## Films that contain oxygen: band gap, electron affinity and ionisation energy

What this table holds is the band gap, electron affinity and ionisation energy of 12 films that contain oxygen. None of it is measured: every value comes from LAK calculations run in VASP. The geometries used here come from an earlier relaxation with r2SCAN.

\begin{tabular}{lrrrrr}
\hline
crystal & crystal structure & film & band gap (eV) & electron affinity (eV) & ionisation energy (eV) \\
\hline
LuOF(0001) & R-3m & 18.6 Å & 4.92 & 1.94 & 6.86 \\
LaYO3(11-20) & P-3m1 & 7.5 Å & 3.14 & 1.24 & 4.38 \\
InHO2(100) & Pmn2\_1 & 10.0 Å & 2.23 & 4.52 & 6.75 \\
SiO2(100) & rutile & 12.6 Å & 5.68 & 3.39 & 9.07 \\
ZnO(110) & rock salt & 9.1 Å & 0.54 & 4.82 & 5.36 \\
YClO(100) & P4/nmm & 9.7 Å & 4.79 & 1.47 & 6.25 \\
AlAgO2(010) & Pna2\_1 & 10.3 Å & 1.25 & 4.83 & 6.08 \\
Nb2O5(110) & C2/m & 3.7 Å & 3.01 & 4.08 & 7.09 \\
Ge2SnO6(001) & C2/c & 5.3 Å & 1.82 & 5.45 & 7.27 \\
TiGeO4(010) & Cmmm & 6.5 Å & 2.37 & 5.89 & 8.27 \\
HfSnO4(100) & Cmmm & 6.8 Å & 2.39 & 5.63 & 8.02 \\
Al4GeO8(001) & C2/m & 22.7 Å & 2.99 & 3.92 & 6.90 \\
\hline
\end{tabular}

If you run down the column, SiO2(100) has the largest band gap at 5.68 eV, and ZnO(110) has the smallest at 0.54 eV. If you sort by band gap, the electron affinities tend to drop as you go, so a larger band gap mostly goes with a smaller electron affinity.

The tendency does not hold for every pair. TiGeO4(010) has the larger band gap (2.37 eV against 0.54 eV for ZnO(110)), yet its electron affinity of 5.89 eV is larger than that of ZnO(110), at 4.82 eV. Likewise, if you compare SiO2(100) with LaYO3(11-20), you find that the band gap of SiO2(100) is larger, at 5.68 eV versus 3.14 eV, but the electron affinity of SiO2(100) (3.39 eV) is larger than that of LaYO3(11-20) (1.24 eV).